Calculations with MACE-MPA-0 in MACE gave the Young's modulus and Poisson's ratio of 14 crystals of three elements shown in the table.

```
crystal   structure  Young's modulus (GPa)  Poisson's ratio
ScZrGa2        Pmmm                  126.3             0.27
ThCo2Si2     I4/mmm                  206.2             0.27
Nb2MoSi6       C222                  365.4             0.24
NbNiMo2     Heusler                   96.1             0.43
HfSi2O6        C2/c                  137.2             0.26
VFeAs2       Pmn2_1                  183.2             0.24
TiInO3          R3c                  136.8             0.35
MgCuO2           Cm                   80.5             0.39
TiAlCu         Imma                  176.9             0.26
Mn2FeCo        Pmm2                  259.8             0.29
Cs4TeS         R-3m                   15.5             0.33
ScIn2N3      Cmc2_1                  121.1             0.32
Ge3N2O3      Cmc2_1                  176.7             0.30
CrPtSb2       P-3m1                   90.2             0.33
```

The data show a general tendency for Poisson's ratio to fall as Young's modulus rises. Mn2FeCo and HfSi2O6 do not follow this tendency. The Young's modulus of Mn2FeCo is higher (259.8 GPa vs. 137.2 GPa), yet its Poisson's ratio is higher than that of HfSi2O6 (0.29 vs. 0.26). A further exception is NbNiMo2, which has the higher Young's modulus (96.1 GPa against 15.5 GPa for Cs4TeS), yet its Poisson's ratio is higher than that of Cs4TeS (0.43 against 0.33).